# Volume per atom, formation energy and Fermi velocity for a set of crystals of space group F-43m

For 10 crystals of space group F-43m, the table gives the volume per atom, formation energy and Fermi velocity as calculated with LAK in VASP 6.6.1.

```
crystal  volume per atom (Å³)  formation energy (eV/atom)  mean Fermi velocity (×10⁵ m/s)
Li2AuSn                17.741                       −0.46                            10.9
AlNiCu2                12.178                       −0.23                             8.1
NbWMo2                 16.882                       −0.04                             7.5
Fe2PtSn                15.652                       −0.06                             5.9
NbVMo2                 16.354                       −0.05                             5.4
Fe2NiSn                14.209                        0.10                             5.2
AlCu2Ru                13.084                       −0.20                             5.0
TiNbMo2                17.062                       −0.02                             4.8
Fe2IrSn                15.199                       −0.02                             4.5
Fe2RuSn                15.150                        0.06                             3.9
```

The formation energy tends to fall as the Fermi velocity rises. NbWMo2 and AlCu2Ru run against this tendency. NbWMo2 has the higher Fermi velocity, 7.5 ×10⁵ m/s against 5.0 ×10⁵ m/s, but its formation energy, −0.04 eV/atom, is higher than the −0.20 eV/atom of AlCu2Ru. The formation energy ranges from −0.46 eV/atom for Li2AuSn to 0.10 eV/atom for Fe2NiSn.